Crystals with the zinc-blende structure: maximum zone-centre phonon frequency without LO shift and lattice parameter a

Below are 9 crystals with the zinc-blende structure with their maximum zone-centre phonon frequency without LO shift and lattice parameter a. All values are calculated: MACE-MPA-0, run in MACE.

| crystal | max. phonon at Γ, no LO shift (cm⁻¹) | a (Å) |
|---|---|---|
| ScN | 441.6 | 4.902 |
| InN | 436.5 | 5.062 |
| AlP | 417.0 | 5.489 |
| WC | 306.4 | 4.646 |
| TiGe | 227.3 | 5.908 |
| GaSb | 199.4 | 6.203 |
| HgS | 150.0 | 6.010 |
| HgSe | 104.0 | 6.290 |
| HgTe | 95.9 | 6.669 |

- The lattice parameter a ranges from 4.646 Å for WC to 6.669 Å for HgTe.
- Where the lattice parameter a is larger, the maximum zone-centre phonon frequency without LO shift is mostly lower.
- InN and WC go against this. InN has the larger lattice parameter a (5.062 Å against 4.646 Å), yet its maximum zone-centre phonon frequency without LO shift is higher: 436.5 cm⁻¹ against 306.4 cm⁻¹.
- Replacing one element by the next in its group raises the lattice parameter a each time: HgS 6.010 Å, HgSe 6.290 Å, HgTe 6.669 Å.
- The 3 crystals that contain mercury have a mean lattice parameter a of 6.323 Å. The others average 5.368 Å.